Poisson's ratio and volume per atom for crystals of space group Fm-3m

Listed below are 11 crystals of space group Fm-3m with their Poisson's ratio and volume per atom. All values were calculated with MACE-MPA-0, using MACE 0.3.16.

| crystal | Poisson's ratio | volume per atom (Å³) |
|---|---|---|
| Cs2TlMoF6 | 0.3548 | 22.710 |
| TiTaPb2O6 | 0.3194 | 13.262 |
| Ni7Cu | 0.3057 | 11.024 |
| HfTiPb2O6 | 0.3875 | 13.421 |
| CaLaTi2O6 | 0.2946 | 12.095 |
| Sr2ZnTeO6 | 0.2827 | 13.158 |
| Ba2NbAlO6 | 0.2541 | 13.053 |
| K2TaVO6 | 0.2394 | 12.253 |
| MnFeNi6 | 0.2877 | 11.271 |
| Cd2SiSnO6 | 0.4322 | 11.074 |
| Na2TaNbO6 | 0.2695 | 12.753 |

Cs2TlMoF6 has the largest volume per atom in the table, at 22.710 Å³, and Ni7Cu the smallest, at 11.024 Å³. The volume per atom and the Poisson's ratio appear unrelated across this table.